For 13 crystals of space group P2/m, volume per atom and density were calculated with rev-vdW-DF2, using VASP. The results are collected below.

| crystal | volume per atom (Å³) | density (g/cm³) |
|---|---|---|
| ZnCdH4O4 | 9.101 | 4.49 |
| Ti2TaReS8 | 18.873 | 5.27 |
| SnPbI4 | 41.564 | 5.55 |
| Zr2HfTiSe8 | 24.120 | 5.97 |
| GeSnSb8Te14 | 32.004 | 6.38 |
| InSbTe3 | 31.799 | 6.47 |
| TaPt2SnS8 | 20.205 | 6.48 |
| TaMoSe2S2 | 19.946 | 6.92 |
| TaPt2SnSe8 | 22.942 | 7.97 |
| NbPtTe4 | 26.879 | 8.22 |
| TaPtSe4 | 22.575 | 8.48 |
| TaPt2SnTe8 | 27.803 | 8.51 |
| TaWSe4 | 21.139 | 8.91 |

Volume per atom and density do not appear to be linked in any clear way here. Density is the mean atomic mass divided by the volume per atom. With mass in u and volume in Å³, multiplying by 1.6605 gives g/cm³. At 8.91 g/cm³, the density of TaWSe4 is the highest in the table. At 4.49 g/cm³, that of ZnCdH4O4 is the lowest.